### A table of computed mean nearest-neighbour distance and density for crystals that contain titanium

We report the mean nearest-neighbour distance and density of 15 crystals that contain titanium. All values were computed with MACE-MPA-0 in MACE 0.3.16.

| crystal | structure | mean nearest-neighbour distance (Å) | density (g/cm³) |
|---|---|---|---|
| TiGeO4 | C2 | 1.773 | 2.5 |
| TiSi6C7 | R3m | 1.904 | 3.3 |
| Ti2As2O | Cmcm | 2.095 | 3.6 |
| Ti2Al3Co | Pmm2 | 2.649 | 4.4 |
| SrTiO3 | P6_3/mmc | 2.102 | 4.8 |
| Sr2TiGeO6 | Fm-3m | 2.090 | 5.5 |
| HfTi2Ge3O9 | P4/mmm | 2.069 | 5.5 |
| LaYTi2O6 | I-42m | 2.094 | 5.8 |
| ZrTiNb2O8 | I4/mmm | 2.164 | 5.9 |
| Sr2TiPbO6 | Amm2 | 2.078 | 6.0 |
| Ti3AlCo4 | Im-3m | 2.547 | 6.6 |
| TiTaAl2 | C2/m | 2.795 | 7.2 |
| TiAl5AgW2 | Fmm2 | 2.622 | 7.8 |
| Ti2TaCo6 | C222 | 2.467 | 9.2 |
| Hf3Ti2Ta3 | Pmma | 2.832 | 12.4 |

A higher density usually goes with a larger mean nearest-neighbour distance in this set. Sr2TiPbO6 and Ti2Al3Co run against this trend. Sr2TiPbO6 has the higher density (6.0 g/cm³ against 4.4 g/cm³). Yet its mean nearest-neighbour distance is smaller (2.078 Å against 2.649 Å). The mean nearest-neighbour distance spans from 1.773 Å for TiGeO4 to 2.832 Å for Hf3Ti2Ta3.